# Band gap and ionisation energy in films that contain bromine

Calculations with HSE06 in VASP gave the band gap and ionisation energy of 6 films that contain bromine. The table shows the results. All structures were first relaxed with PBEsol. The calculations here used those structures.

| crystal | crystal structure | film | band gap (eV) | ionisation energy (eV) |
|---|---|---|---|---|
| RbBr(110) | CsCl type | 17.3 Å | 4.658 | 5.8 |
| BaBiBrO2(100) | I4mm | 8.1 Å | 2.982 | 5.5 |
| Sr2BrCl3(010) | – | 13 Å, Br at the surface | 5.760 | 8.0 |
| CaCdAsBr(11-20) | P-6m2 | 9.6 Å | 2.179 | 4.9 |
| CsPbBr3(010) | Pnma | 6.8 Å | 4.377 | 6.5 |
| Tl2BrCl(11-20) | R-3m | 9.1 Å | 3.735 | 6.0 |

The ionisation energy ranges from 4.9 eV for CaCdAsBr(11-20) to 8.0 eV for Sr2BrCl3(010). In most cases, a larger band gap comes with a higher ionisation energy. An exception is RbBr(110). Its band gap of 4.658 eV is larger than the 4.377 eV of CsPbBr3(010). Its ionisation energy of 5.8 eV is lower than the 6.5 eV of CsPbBr3(010).